We ran r2SCAN+D3(BJ) in the unnamed code on 6 crystals that contain aluminium. What came out is the band gaps you see in the table. The structures weren't relaxed with the same method. That was done beforehand with r2SCAN. Everything is calculated except the mean atomic mass. That one you read off the formula.

| crystal | structure | band gap (eV) | mean atomic mass (u) |
|---|---|---|---|
| Al4AsP3 | R3m | 1.68 | 34.47 |
| AlAgS2 | P6_3/mmc | 2.12 | 49.74 |
| Li3Al2GaO6 | Cm | 2.17 | 20.04 |
| ZnAlGaO4 | R3m | 2.52 | 32.30 |
| LiAlO2 | R3m | 2.80 | 16.48 |
| Al2O3 | R-3c | 7.14 | 20.39 |

The band gap and the mean atomic mass mostly pull in opposite directions. The crystals with the larger band gap tend to have the lower mean atomic mass. But look at AlAgS2 and Al4AsP3. AlAgS2 has the larger band gap, 2.12 eV against 1.68 eV. Yet its mean atomic mass is higher: 49.74 u against 34.47 u. The band gap runs from 1.68 eV for Al4AsP3 up to 7.14 eV for Al2O3.